Computed elastic constant C11 and lattice parameter a of crystals of space group I-42m that contain sulfur

The table below lists the elastic constant C11 and lattice parameter a of 8 crystals of space group I-42m that contain sulfur, all calculated with PBEsol in the unnamed plane-wave code.

| crystal | C11 (GPa) | a (Å) |
|---|---|---|
| Cu3PS4 | 127 | 5.1425 |
| Zn2AlCuS4 | 113 | 5.3047 |
| Cu2ZnSnS4 | 104 | 5.3724 |
| TiCdCu2S4 | 100 | 5.4372 |
| GaTlCu2S4 | 99 | 5.4653 |
| CdAg2SiS4 | 85 | 5.5171 |
| Sc2CuAgS4 | 88 | 5.7113 |
| MgCd2HgS4 | 72 | 5.7796 |

Among the crystals listed, Cu3PS4 has the highest elastic constant C11, at 127 GPa, while MgCd2HgS4 has the lowest, at 72 GPa. There is a general tendency for the lattice parameter a to decrease as the elastic constant C11 increases, with some departures from it. One departure concerns Sc2CuAgS4 and CdAg2SiS4. The elastic constant C11 is 88 GPa for Sc2CuAgS4 and 85 GPa for CdAg2SiS4, while the lattice parameter a is 5.7113 Å and 5.5171 Å respectively, so the lattice parameter a of Sc2CuAgS4 is larger despite the higher elastic constant C11.